## Computed densities of states near the Fermi level of crystals of two elements

Let's look at 6 crystals of two elements. We use SIESTA with vdW-DF-C09 to calculate their densities of states near the Fermi level, and the table sums them up. The structures we start from come out of an earlier relaxation with LDA, not with the method used here. One column is not a calculated result: the mean atomic mass, which we read off the formula.

```
crystal  structure  mean atomic mass (u)  DOS within 0.2 eV of the Fermi level (states/eV per atom)
PdPt          R-3m                150.75                                                       1.76
LaY        WC type                113.91                                                       1.61
Cu4Au         R-3m                 90.23                                                       0.29
AlNi2        P-3m1                 48.12                                                       0.53
NiSi          Pnma                 43.39                                                       0.26
MgAl2        P-3m1                 26.09                                                       0.35
```

If we scan the density of states near the Fermi level column, PdPt comes out on top and NiSi ends up at the bottom. Density of states near the Fermi level and mean atomic mass tend to move together here: a higher density of states near the Fermi level usually comes with a higher mean atomic mass. Take AlNi2 and Cu4Au. The density of states near the Fermi level of AlNi2 is higher, 0.53 states/eV per atom against 0.29 states/eV per atom, but its mean atomic mass, 48.12 u, is lower than that of Cu4Au, 90.23 u.